**Data on sheets that contain iron: work function, net spin moment per atom and layer spacing**

This table gives work function, net spin moment per atom and layer spacing for 6 sheets that contain iron. They were computed in the unnamed plane-wave code at the rVV10 level.

```
crystal        form  work function (eV)  net moment per atom (μB)  layer spacing (Å)
MnFeP2Te6  2 layers                4.68                      0.27             6.3256
FeI2       2 layers                5.18                      1.33             6.7161
FeBr2      4 layers                5.45                      1.33             6.1893
CdFeBr4    2 layers                5.59                      0.67             6.2076
MnFeCl4    2 layers                5.83                      1.50             5.8090
FeClO      2 layers                6.56                      1.34             7.8062
```

A larger net spin moment per atom is, as a rule, accompanied by a larger work function. Compare FeI2 and CdFeBr4: the net spin moment per atom is 1.33 μB for FeI2 and 0.67 μB for CdFeBr4, while the work function is 5.18 eV and 5.59 eV. So the crystal with the larger net spin moment per atom here has the smaller work function.

Although their net spin moments per atom are close (1.33 μB for FeBr2, 1.34 μB for FeClO), the work function of FeBr2 is 5.45 eV and that of FeClO is 6.56 eV. The largest net spin moment per atom in the table belongs to MnFeCl4, at 1.50 μB, and the smallest to MnFeP2Te6, at 0.27 μB.